I've put the elastic constant C44 and mean nearest-neighbour distance of 8 crystals of space group R-3m into the table below. The figures come from MACE-MPA-0 calculations run in MACE 0.3.16.

\begin{tabular}{lrr}
\hline
crystal & C44 (GPa) & mean nearest-neighbour distance (Å) \\
\hline
Li3NbGa3O8 & 24.02 & 2.0799 \\
CoCuS2 & 22.50 & 2.1934 \\
RbKSn2O3 & 9.77 & 2.3791 \\
TaVSi2 & 134.07 & 2.4346 \\
Ta2Al3Cu & 95.95 & 2.6095 \\
TaNbMn2Ru4 & 102.45 & 2.6811 \\
Mg4InSb & 14.68 & 2.8903 \\
KGdTe2 & 15.83 & 3.2467 \\
\hline
\end{tabular}

KGdTe2 has the largest mean nearest-neighbour distance in the table, at 3.2467 Å, and Li3NbGa3O8 the smallest, at 2.0799 Å. There is no obvious link between the elastic constant C44 and the mean nearest-neighbour distance here.